## Tabulated density, volume per atom, effective hole mass and effective electron mass for crystals of space group Cc

The following table gives the calculated density, volume per atom, effective hole mass and effective electron mass of 9 crystals of space group Cc. The calculations were carried out with PBE in GPAW.

```
crystal   density (g/cm³)  volume per atom (Å³)  hole mass (mₑ)  electron mass (mₑ)
GeTe4C                5.0                33.053             0.3                0.51
AlGaSe3               4.2                26.173             1.2                0.19
AlGa2As3              4.5                23.845             0.1                0.04
AlAgSeS               4.4                23.387             0.5                0.17
Ga2S3                 3.4                23.017             0.6                0.24
Ga3AsP2               4.3                22.146             0.1                0.07
GaCuSeS               4.8                21.059             0.2                0.07
ScAlInN3              4.7                13.488             1.0                0.34
Hf2SiN4               8.8                11.924             2.1                1.44
```

The effective hole mass tends to be larger where the effective electron mass is larger. An exception is provided by GeTe4C and AlGaSe3. The effective electron mass is larger for GeTe4C, at 0.51 mₑ compared with 0.19 mₑ, yet the effective hole mass of GeTe4C is smaller, at 0.3 mₑ compared with 1.2 mₑ. It is known that PBE usually overestimates volumes slightly. The densities are correspondingly slightly too low.